**Minimum direct gaps of crystals that contain gallium**

For 17 crystals that contain gallium, minimum direct gaps were computed using AM05 in SIESTA, and the results are collected below. Relaxation of the structures was done separately, with PBEsol, before the runs listed here. The mean atomic mass is not a calculated result. It follows directly from the formula.

```json
[
  {"crystal": "GaAl3N4", "structure": "I-42m", "mean atomic mass (u)": 26, "minimum direct gap (eV)": 3.287},
  {"crystal": "AlGaO3", "structure": "C2/m", "mean atomic mass (u)": 29, "minimum direct gap (eV)": 3.438},
  {"crystal": "AlGaO3", "structure": "R-3c", "mean atomic mass (u)": 29, "minimum direct gap (eV)": 3.028},
  {"crystal": "Sc5GaN6", "structure": "P-6m2", "mean atomic mass (u)": 32, "minimum direct gap (eV)": 1.567},
  {"crystal": "Sc2GaN3", "structure": "I4/mmm", "mean atomic mass (u)": 34, "minimum direct gap (eV)": 0.379},
  {"crystal": "BaAlGaH2O3", "structure": "P-62c", "mean atomic mass (u)": 36, "minimum direct gap (eV)": 2.722},
  {"crystal": "ScGaN2", "structure": "Pmn2_1", "mean atomic mass (u)": 36, "minimum direct gap (eV)": 3.100},
  {"crystal": "AlGa2InO6", "structure": "R3", "mean atomic mass (u)": 38, "minimum direct gap (eV)": 2.825},
  {"crystal": "MgGa4CdO8", "structure": "F-43m", "mean atomic mass (u)": 39, "minimum direct gap (eV)": 2.359},
  {"crystal": "LuAlGa2O6", "structure": "R3", "mean atomic mass (u)": 44, "minimum direct gap (eV)": 3.290},
  {"crystal": "InGaZnO4", "structure": "R3m", "mean atomic mass (u)": 45, "minimum direct gap (eV)": 1.337},
  {"crystal": "ScGaIn2N4", "structure": "R-3m", "mean atomic mass (u)": 50, "minimum direct gap (eV)": 1.321},
  {"crystal": "Al2GaAs2P", "structure": "Cm", "mean atomic mass (u)": 51, "minimum direct gap (eV)": 1.636},
  {"crystal": "ZnGa2Se4", "structure": "Ama2", "mean atomic mass (u)": 74, "minimum direct gap (eV)": 0.958},
  {"crystal": "GaBiS3", "structure": "P2_1/m", "mean atomic mass (u)": 75, "minimum direct gap (eV)": 1.574},
  {"crystal": "Ga3In2As5", "structure": "C2", "mean atomic mass (u)": 81, "minimum direct gap (eV)": 0.151},
  {"crystal": "AlGaInSb3", "structure": "Imm2", "mean atomic mass (u)": 96, "minimum direct gap (eV)": 0.318}
]
```

Between Ga3In2As5 (0.151 eV) and AlGaO3 (C2/m) (3.438 eV) lies the whole spread of minimum direct gap in this table. A higher mean atomic mass tends to come with a smaller minimum direct gap in this set. LuAlGa2O6 and Sc5GaN6 go against this: LuAlGa2O6 has the higher mean atomic mass (44 u against 32 u), yet its minimum direct gap is larger, 3.290 eV against 1.567 eV. Mean minimum direct gap: 2.714 eV for the 7 crystals that contain oxygen, 1.429 eV for all others.